I computed the band gaps for 6 crystals that contain gallium with LDA, using SIESTA, and collect the results in the following table. All structures were first relaxed with PBE, and I used them as they were. I did not calculate the mean atomic mass. It is fixed by the chemical formula alone.

```
crystal,structure,mean atomic mass (u),band gap (eV)
AlGaO3,C2/m,28.94,2.8
Al2GaInO6,P-3m1,33.45,2.4
Al2GaSb2N,Imm2,63.54,0.0
Al2GaBr9,P-3m1,70.24,0.0
Ga2Se3,Cc,75.27,0.8
AlGaBiP,Pmm2,84.16,0.0
```

Crystals with a larger band gap mostly have a lower mean atomic mass. The tendency does not hold for Ga2Se3 and Al2GaSb2N: although the band gap of Ga2Se3 (0.8 eV) is larger than that of Al2GaSb2N (0.0 eV), the mean atomic mass of Ga2Se3 (75.27 u) is higher than that of Al2GaSb2N (63.54 u).